# Crystals with the cubic Laves structure: Young's modulus and lattice parameter a

This table gives calculated values of the Young's modulus and lattice parameter a for 6 crystals with the cubic Laves structure, with every calculation done in the unnamed plane-wave code at the r2SCAN+SOC level.

```
crystal,Young's modulus (GPa),a (Å)
TaZn2,265,7.0380
NbZn2,240,7.0697
HfZn2,174,7.2786
ZrZn2,152,7.3419
HfMo2,197,7.5432
HfW2,268,7.5840
```

Comparing the Young's modulus with the lattice parameter a, no clear relation between the two can be seen for these crystals. Of all the crystals in the table, HfW2 has the largest lattice parameter a at 7.5840 Å, while TaZn2 has the smallest lattice parameter a at 7.0380 Å. The mean lattice parameter a of the other crystals is 7.1499 Å, while the 3 that contain hafnium reach a mean of 7.4686 Å.